# Films that contain zinc: ionisation energy, band gap and electron affinity

The rows hold 8 films that contain zinc. Their ionisation energy, band gap and electron affinity are calculated values, obtained with PBEsol in GPAW. r2SCAN was used for the relaxation that preceded these calculations.

```
crystal,crystal structure,film,ionisation energy (eV),band gap (eV),electron affinity (eV)
Zn2CdS3(100),Cmc2_1,11.9 Å,6.3,2.15,4.1
ZnCdO2(11-20),P3m1,10.1 Å,5.7,0.62,5.1
ZnHgSeS(11-20),R3m,6.0 Å,5.7,1.41,4.3
ZnO(10-10),wurtzite,5.7 Å,5.9,1.30,4.6
ZnSe(10-10),wurtzite,6.9 Å,5.8,1.90,3.9
ZnIn2Se4(101),I-42m,15.3 Å,5.6,0.90,4.7
Zn2BeS3(11-20),P3m1,7.3 Å,6.3,2.99,3.3
ZnHgS2(10-10),P6_3mc,10.2 Å,5.6,0.73,4.8
```

Sort the rows by band gap, and the ionisation energy mostly rises along with it. One exception is ZnIn2Se4(101). Its band gap is larger than that of ZnCdO2(11-20), 0.90 eV against 0.62 eV. Yet its ionisation energy is lower, 5.6 eV against 5.7 eV. Split the table. The 3 crystals that contain selenium average 5.7 eV in ionisation energy, the remaining ones 6.0 eV.